# Mean nearest-neighbour distance and Young's modulus of crystals that contain vanadium

For each of 6 crystals that contain vanadium, the table shows the mean nearest-neighbour distance and Young's modulus. These are calculated values (PBEsol, the unnamed code).

\begin{tabular}{lrrr}
\hline
crystal & structure & mean nearest-neighbour distance (Å) & Young's modulus (GPa) \\
\hline
MgVSe2 & C2/m & 2.63 & 107.3 \\
Mg4VO5 & I4/m & 2.10 & 286.9 \\
Nb2VNi & Ama2 & 2.50 & 225.6 \\
Zr2Ta2VN5 & P-6m2 & 2.19 & 466.7 \\
K2TaVO6 & Fm-3m & 2.07 & 287.6 \\
VWC & Pmn2\_1 & 2.03 & 424.1 \\
\hline
\end{tabular}

The Young's modulus mostly goes down as the mean nearest-neighbour distance goes up. The tendency does not hold for Zr2Ta2VN5 and K2TaVO6. With 2.19 Å, Zr2Ta2VN5 has a larger mean nearest-neighbour distance than K2TaVO6 (2.07 Å), while its Young's modulus, 466.7 GPa, is higher than that of K2TaVO6 (287.6 GPa).